The table lists product of resistivity and mean free path and electron–phonon coupling constant for 8 crystals that contain indium, calculated with PBEsol in the unnamed code.

```json
[
  {"crystal": "ZnIn2", "structure": "fluorite", "resistivity × mean free path (×10⁻¹⁶ Ω m²)": 9.0, "electron–phonon coupling λ": 0.55},
  {"crystal": "In2Pd", "structure": "P4/mmm", "resistivity × mean free path (×10⁻¹⁶ Ω m²)": 10.4, "electron–phonon coupling λ": 0.43},
  {"crystal": "InAu2", "structure": "I4/mcm", "resistivity × mean free path (×10⁻¹⁶ Ω m²)": 12.7, "electron–phonon coupling λ": 0.41},
  {"crystal": "In4AuPd", "structure": "P4/mmm", "resistivity × mean free path (×10⁻¹⁶ Ω m²)": 10.7, "electron–phonon coupling λ": 0.34},
  {"crystal": "In4CuAu", "structure": "P4/mmm", "resistivity × mean free path (×10⁻¹⁶ Ω m²)": 10.9, "electron–phonon coupling λ": 0.33},
  {"crystal": "InCu4Ag", "structure": "F-43m", "resistivity × mean free path (×10⁻¹⁶ Ω m²)": 9.2, "electron–phonon coupling λ": 0.33},
  {"crystal": "InCu4Pd", "structure": "F-43m", "resistivity × mean free path (×10⁻¹⁶ Ω m²)": 13.6, "electron–phonon coupling λ": 0.32},
  {"crystal": "InCu4Sn", "structure": "F-43m", "resistivity × mean free path (×10⁻¹⁶ Ω m²)": 13.2, "electron–phonon coupling λ": 0.27}
]
```

The electron–phonon coupling constant is largest for ZnIn2 at 0.55 and smallest for InCu4Sn at 0.27. A larger electron–phonon coupling constant tends to go with a smaller product of resistivity and mean free path in this set. Counterexample: InAu2, electron–phonon coupling constant 0.41, product of resistivity and mean free path 12.7 ×10⁻¹⁶ Ω m², against InCu4Ag, electron–phonon coupling constant 0.33, product of resistivity and mean free path 9.2 ×10⁻¹⁶ Ω m². The electron–phonon coupling constant is larger for InAu2, the product of resistivity and mean free path larger.